**Minimum direct gap, mean nearest-neighbour distance and density in a set of crystals that contain sulfur**

Calculations with PBEsol in VASP provide the minimum direct gap, mean nearest-neighbour distance and density of 10 crystals that contain sulfur, which are given in the table below. The column with the mean atomic mass requires no calculation, since it is determined by the formula alone.

```
crystal            structure  minimum direct gap (eV)  mean atomic mass (u)  mean nearest-neighbour distance (Å)  density (g/cm³)
ScInB2S6                 R-3                      1.6                  37.4                                 1.96              3.3
LaPS4                    I-4                      2.0                  49.7                                 2.21              4.0
LiNbSO2                   Cc                      0.9                  32.8                                 2.00              4.1
BaZrS3      cubic perovskite                      0.7                  64.9                                 2.69              4.4
MgCd5SeS5               P3m1                      0.9                  68.8                                 2.52              4.6
YAgSO                   P3m1                      1.0                  61.2                                 2.21              4.7
KLaHf2S6              P4/mmm                      0.7                  72.7                                 2.64              5.1
Zn2HgS3                I-4m2                      0.9                  71.3                                 2.36              5.6
Zn3Pb3Se5S              P3m1                      0.7                 103.7                                 2.59              6.1
Lu8Te3SO8             P4/mmm                      1.2                  97.1                                 2.38              9.6
```

On the whole, the crystals with the larger mean nearest-neighbour distance are those with the smaller minimum direct gap. An exception is Lu8Te3SO8. Its mean nearest-neighbour distance of 2.38 Å exceeds the 2.00 Å of LiNbSO2, but its minimum direct gap, 1.2 eV, is larger than that of LiNbSO2, 0.9 eV.